# Crystals of two elements: density, density of states near the Fermi level, mean nearest-neighbour distance and Fermi velocity

For 10 crystals of two elements, the density, density of states near the Fermi level, mean nearest-neighbour distance and Fermi velocity were calculated in VASP 6.6.1 at the rev-vdW-DF2 level and are listed in the table.

```
crystal           density (g/cm³)  DOS within 0.2 eV of the Fermi level (states/eV per atom)  mean nearest-neighbour distance (Å)  mean Fermi velocity (×10⁵ m/s)
PdS2 (CdI2 type)              5.5                                                      0.328                               2.4086                           4.390
CuO2 (Fmmm)                   4.2                                                      0.667                               1.8150                           2.332
WC (R3m)                     15.5                                                      0.423                               2.1878                           4.434
Pt2Ge (I4/mmm)               15.1                                                      0.280                               2.5553                          10.125
InSe (I4/mmm)                 6.4                                                      0.183                               2.6845                           4.916
CuCl2 (C2/m)                  3.5                                                      0.431                               2.2862                           1.685
PdBi2 (I4/mmm)               11.7                                                      0.413                               2.9811                           8.590
PdPb2 (I4/mmm)               11.8                                                      0.601                               2.9652                           7.491
CuI2 (C2/m)                   5.7                                                      0.541                               2.6196                           4.791
NbAu2 (P6/mmm)               15.6                                                      0.343                               2.7135                           5.694
```

Crystals with a higher density mostly have a higher Fermi velocity as well. An exception appears with WC, whose density of 15.5 g/cm³ exceeds that of PdBi2 (11.7 g/cm³). Its Fermi velocity, 4.434 ×10⁵ m/s, is nevertheless lower than that of PdBi2, 8.590 ×10⁵ m/s.

A further case is NbAu2 against Pt2Ge: density of 15.6 g/cm³ for NbAu2 and 15.1 g/cm³ for Pt2Ge, so NbAu2 has the higher density, whereas the Fermi velocity of NbAu2 is lower (5.694 ×10⁵ m/s against 10.125 ×10⁵ m/s). NbAu2 has the highest density, at 15.6 g/cm³. CuCl2 has the lowest, at 3.5 g/cm³. Averaged over the 3 crystals that contain copper, the density is 4.5 g/cm³. For the rest it is 11.7 g/cm³.